# A table of band gap and electron affinity for films with (100) faces

Using CP2K with PBE, the band gap and electron affinity of 9 films with (100) faces were calculated, and they are listed in the following table. Before these calculations, the structures were relaxed with a different method, PBEsol.

| crystal | crystal structure | film | band gap (eV) | electron affinity (eV) |
|---|---|---|---|---|
| RbNaLi2O2(100) | Pmn2_1 | 5.2 Å | 1.405 | 1.3 |
| BaSrTiO4(100) | I4mm | 7.9 Å | 2.384 | 1.3 |
| SiGe(100) | I-4m2 | 3.9 Å, H-capped | 2.093 | 2.9 |
| ZrTiO4(100) | Pmn2_1 | 3.9 Å | 4.236 | 3.5 |
| Ga3SbAs2(100) | I-4m2 | 8.2 Å | 0.672 | 4.0 |
| Ga3Sb2As(100) | I-4m2 | 10.6 Å | 0.426 | 4.1 |
| ZnGeN2(100) | Pna2_1 | 13.6 Å | 1.129 | 4.4 |
| Si3GeC2(100) | Imm2 | 7.8 Å | 0.188 | 5.1 |
| Al2In2S5O(100) | C2 | 4.5 Å | 0.751 | 5.1 |

As a tendency, the band gap decreases as the electron affinity increases, so crystals with a larger electron affinity mostly show a smaller band gap. The tendency does not hold for ZrTiO4(100) and RbNaLi2O2(100). Although the electron affinity of ZrTiO4(100) is larger (3.5 eV against 1.3 eV), its band gap is larger (4.236 eV against 1.405 eV). On average, the band gap is 2.194 eV for the 4 crystals that contain oxygen and 0.902 eV for the rest.